For 10 crystals of space group Cm, the mean nearest-neighbour distance and formation energy were calculated with PBE+D3(BJ), using VASP, and are listed in the table.

| crystal | mean nearest-neighbour distance (Å) | formation energy (eV/atom) |
|---|---|---|
| InSbTe2Se | 2.87 | -0.230 |
| GeSnBi4Se8 | 2.83 | -0.370 |
| Sn4Te3Se5 | 2.76 | -0.149 |
| GaIn5Te2Se4 | 2.66 | -0.394 |
| ZrHf3Te4S4 | 2.65 | -1.239 |
| Hf5Te2Se2S6 | 2.59 | -1.433 |
| PtSn2Se4S2 | 2.55 | -0.417 |
| Se7S | 2.42 | 0.114 |
| Ag2PS4N | 2.03 | 0.172 |
| ScB7N8 | 1.48 | -1.117 |

The formation energy does not follow the mean nearest-neighbour distance in any clear way across this set. For Hf5Te2Se2S6 and PtSn2Se4S2, the mean nearest-neighbour distance is almost the same (2.59 Å against 2.55 Å), whereas the formation energy differs clearly (-1.433 eV/atom against -0.417 eV/atom). Among these crystals, InSbTe2Se has the largest mean nearest-neighbour distance (2.87 Å) and ScB7N8 the smallest (1.48 Å).

Whether every crystal here can be made is beyond what these calculations show. Some of them exist only on paper.